Computed band gap, mean nearest-neighbour distance, surface energy and electron affinity across films that contain mercury

For 14 films that contain mercury, the band gap, mean nearest-neighbour distance, surface energy and electron affinity were calculated with PBE using Quantum ESPRESSO. The results are given below.

| crystal | crystal structure | film | band gap (eV) | mean nearest-neighbour distance (Å) | surface energy (J/m²) | electron affinity (eV) |
|---|---|---|---|---|---|---|
| Cs2HgO2(110) | I4/mmm | 12.8 Å | 2.11 | 2.3424 | 0.1 | 1.47 |
| Hg2PBr(11-20) | R3m | 4.3 Å | 2.03 | 2.4826 | 0.0 | 3.80 |
| Na2HgO2(110) | I4/mmm | 7.4 Å | 1.96 | 2.1294 | 0.2 | 2.82 |
| ZnCdHgTe3(010) | Cm | 4.6 Å | 1.71 | 2.6772 | 0.1 | 3.57 |
| AlInHgO4(11-20) | R3m | 5.0 Å | 1.70 | 1.8771 | 0.5 | 5.04 |
| Zn2CdHgS4(11-20) | P3m1 | 10.0 Å | 1.46 | 2.3896 | 0.2 | 4.41 |
| ZnHgBiBr(11-20) | P3m1 | 4.7 Å | 1.31 | 2.6744 | 0.0 | 3.77 |
| HgTe(110) | zinc blende | 4.7 Å | 1.23 | 2.7981 | 0.1 | 3.83 |
| ZnCd2Hg2Te5(11-20) | R3m | 9.3 Å | 1.01 | 2.7642 | 0.1 | 4.14 |
| ZnHg2Se2S(010) | Cm | 8.5 Å | 0.92 | 2.4361 | 0.2 | 4.66 |
| Cd2HgTe2Se(100) | I-4m2 | 9.2 Å | 0.87 | 2.7364 | 0.2 | 4.34 |
| HgS(10-10) | wurtzite | 7.4 Å | 0.66 | 2.5058 | 0.1 | 4.93 |
| CdHg4Se5(100) | I-4m2 | 8.9 Å | 0.63 | 2.6295 | 0.1 | 4.77 |
| Hg5Te3Se2(100) | C2 | 20.5 Å | 0.16 | 2.6915 | 0.2 | 5.18 |

In most cases, a larger band gap goes with a smaller electron affinity. The tendency does not hold for AlInHgO4(11-20) and Cd2HgTe2Se(100). Although AlInHgO4(11-20) has the larger band gap, 1.70 eV compared with 0.87 eV, its electron affinity of 5.04 eV is larger than the 4.34 eV of Cd2HgTe2Se(100). Of the crystals listed, Hg5Te3Se2(100) has the largest electron affinity (5.18 eV) and Cs2HgO2(110) the smallest electron affinity (1.47 eV). The 3 crystals that contain oxygen have a mean electron affinity of 3.11 eV, the others one of 4.31 eV.